### The band gaps of crystals that contain niobium

Calculations with PBE0@PBE in GPAW 26.7.0 provided the band gaps of 10 crystals that contain niobium, which are listed in the table below. The structures were taken from an earlier relaxation with PBEsol. The mean atomic mass requires no calculation, since it is determined by the formula alone. These calculations leave open whether every crystal listed can be made, and several exist only on paper.

| crystal | structure | band gap (eV) | mean atomic mass (u) |
|---|---|---|---|
| NaNbSe2 | P6_3/mmc | 1.5 | 68.5 |
| NaNbS2 | P6_3/mmc | 1.6 | 45.0 |
| NbZn2BiN4 | Pm | 2.3 | 61.1 |
| LaNbPb2S3O3 | Pmm2 | 3.3 | 79.0 |
| Nb2O5 | I4/mmm | 3.6 | 38.0 |
| CsLiNb2O6 | R32 | 4.1 | 42.2 |
| LaNbO4 | P-4m2 | 4.1 | 49.3 |
| KNbO3 | Amm2 | 4.5 | 36.0 |
| NaNbO3 | Amm2 | 4.6 | 32.8 |
| LiNbO3 | R-3c | 5.2 | 29.6 |

A crystal with a higher mean atomic mass usually has a smaller band gap, with some exceptions. One counterexample is LaNbPb2S3O3, whose mean atomic mass of 79.0 u is higher than that of NaNbS2 (45.0 u). Its band gap of 3.3 eV is nevertheless larger than the 1.6 eV found for NaNbS2. Splitting the table by whether the crystals contain oxygen gives a mean band gap of 4.2 eV for those 7 and 1.8 eV for the rest.